# Point defects in crystals that contain oxygen: maximum shift of a host atom and gap between filled and empty levels

For 7 point defects in crystals that contain oxygen, the maximum shift of a host atom and gap between filled and empty levels given below were calculated with LDA, using CP2K.

```json
[
  {"crystal": "Hg2SO4", "crystal structure": "P2/c", "defect": "S vacancy, cell of 27 atoms", "max. shift of a host atom (Å)": 1.458, "gap between filled and empty levels (eV)": 0.7},
  {"crystal": "TiSi2O6", "crystal structure": "C222", "defect": "Si vacancy, cell of 35 atoms", "max. shift of a host atom (Å)": 1.194, "gap between filled and empty levels (eV)": 2.7},
  {"crystal": "Cd6SnO8", "crystal structure": "Fm-3m", "defect": "H interstitial, cell of 31 atoms", "max. shift of a host atom (Å)": 0.576, "gap between filled and empty levels (eV)": 0.0},
  {"crystal": "In2CdO4", "crystal structure": "spinel", "defect": "H interstitial, cell of 29 atoms", "max. shift of a host atom (Å)": 0.409, "gap between filled and empty levels (eV)": 0.0},
  {"crystal": "Ge3SnO8", "crystal structure": "P2", "defect": "O vacancy (site 3 of 4), cell of 23 atoms", "max. shift of a host atom (Å)": 0.286, "gap between filled and empty levels (eV)": 1.6},
  {"crystal": "GeSnO2", "crystal structure": "P4/nmm", "defect": "Ge vacancy, cell of 31 atoms", "max. shift of a host atom (Å)": 0.239, "gap between filled and empty levels (eV)": 0.0},
  {"crystal": "GeSnO4", "crystal structure": "Cmmm", "defect": "Ge-on-Sn antisite, cell of 24 atoms", "max. shift of a host atom (Å)": 0.126, "gap between filled and empty levels (eV)": 1.0}
]
```

The gap between filled and empty levels does not vary in any consistent way with the maximum shift of a host atom among these crystals.